For 7 crystals that contain mercury we compute the formation energy, mean nearest-neighbour distance and density with rev-vdW-DF2, using CP2K, and collect the results in the table below. We derive the mean atomic mass from the formula alone, not from the calculations.

| crystal | structure | formation energy (eV/atom) | mean nearest-neighbour distance (Å) | mean atomic mass (u) | density (g/cm³) |
|---|---|---|---|---|---|
| HgSnSe2 | P-6m2 | -0.093 | 2.7261 | 119 | 5.5 |
| HgSe4S | Pmn2_1 | 0.160 | 2.4126 | 91 | 4.7 |
| CdHg4Se5 | I-4m2 | -0.231 | 2.7021 | 131 | 7.1 |
| HgSnB2C | Pmn2_1 | 0.683 | 2.0228 | 71 | 7.3 |
| HgSiB2C | Pmn2_1 | 0.465 | 1.9016 | 52 | 6.3 |
| HgGeB2C | Pmn2_1 | 0.555 | 1.9587 | 61 | 6.8 |
| Cd3HgTe2S2 | P3m1 | -0.451 | 2.6624 | 107 | 5.7 |

As a rule, though not without exception, the crystals with the higher formation energy show the lower mean atomic mass. HgSnB2C and HgSiB2C depart from the trend. With a formation energy of 0.683 eV/atom, HgSnB2C exceeds HgSiB2C (0.465 eV/atom), yet the mean atomic mass of HgSnB2C, 71 u, is higher than that of HgSiB2C, 52 u.

The series HgSiB2C 0.465 eV/atom, HgGeB2C 0.555 eV/atom, HgSnB2C 0.683 eV/atom changes only one element, moving down its group, and the formation energy grows at each step. HgSnB2C shows the highest formation energy in the table (0.683 eV/atom), while Cd3HgTe2S2 shows the lowest (-0.451 eV/atom). The 3 crystals that contain boron have a mean formation energy of 0.568 eV/atom, the others one of -0.154 eV/atom.